Crystals of space group P-6m2: elastic constant C11, elastic constant C44 and Young's modulus

The table below lists elastic constant C11, elastic constant C44 and Young's modulus for 14 crystals of space group P-6m2, all calculated at the MACE-MPA-0 level with MACE.

```
crystal     C11 (GPa)  C44 (GPa)  Young's modulus (GPa)
Y2Te2Se          68.0         11                     42
Lu2Se2S         106.0         11                     55
Ge3Sn           101.2         24                     73
InNi2Ag         126.6         30                     84
Co2Ni2SiGe      309.4         55                    166
Al2Ni7Si2       277.8         57                    167
Ti4SiGe         276.7         71                    189
ZrHfW2N4        367.1         78                    259
Ti4AlInC2       260.4         79                    208
Sc2AlInO6       245.7         83                    168
NbCo6W          418.6         88                    292
Cr3WN4          459.9        120                    344
Zr2HfNbN4       514.9        140                    406
W2Mo3N5         698.0        186                    530
```

Crystals with a higher elastic constant C44 mostly have a higher Young's modulus as well, though not in every case. The trend does not hold for Sc2AlInO6 and ZrHfW2N4. Although Sc2AlInO6 has the higher elastic constant C44 (83 GPa against 78 GPa), its Young's modulus is lower: 168 GPa against 259 GPa. For the rest of the table the mean Young's modulus is 144 GPa, whereas the 4 crystals that contain nitrogen average 385 GPa.